We report the Young's modulus, Debye temperature, maximum atomic spin moment and Poisson's ratio of 10 crystals that contain nickel. All values were obtained from PBE calculations performed with the unnamed plane-wave code.

\begin{tabular}{lrrrrr}
\hline
crystal & structure & Young's modulus (GPa) & elastic Debye temperature (K) & max. spin moment of an atom (μB) & Poisson's ratio \\
\hline
Rb3KNi2O4 & Amm2 & 31.0 & 218 & 1.18 & 0.290 \\
RbKNiO2 & Cmcm & 32.6 & 234 & 1.18 & 0.286 \\
CaNi3C & Pm-3m & 77.3 & 309 & 0.11 & 0.411 \\
Fe5Ni4Pt & Pmmm & 225.4 & 431 & 2.75 & 0.302 \\
CaNi5 & P6/mmm & 167.3 & 433 & 0.53 & 0.278 \\
NiF2 & rutile & 108.2 & 437 & 1.61 & 0.333 \\
Ni3Ru & R-3m & 270.8 & 478 & 0.56 & 0.293 \\
HfTiNi2O6 & R3 & 182.6 & 483 & 1.55 & 0.315 \\
FeNi3 & Cu3Au type & 250.9 & 502 & 2.91 & 0.286 \\
Ti2CoNiO6 & R3 & 182.9 & 570 & 2.42 & 0.330 \\
\hline
\end{tabular}

Of all entries, Ni3Ru shows the highest Young's modulus, 270.8 GPa, whereas the Young's modulus of Rb3KNi2O4, 31.0 GPa, is the lowest. Crystals with a higher Debye temperature tend to have a higher Young's modulus.

One departure from the trend concerns Ti2CoNiO6 and Ni3Ru: the Debye temperature of Ti2CoNiO6 is higher (570 K versus 478 K), yet its Young's modulus (182.9 GPa) is lower than that of Ni3Ru (270.8 GPa). Averaged over the 4 crystals that contain oxygen, the Young's modulus is 107.3 GPa. The other crystals average 183.3 GPa. With Debye temperature values of 431 K and 437 K, Fe5Ni4Pt and NiF2 are nearly matched, yet their Young's modulus is 225.4 GPa and 108.2 GPa, respectively.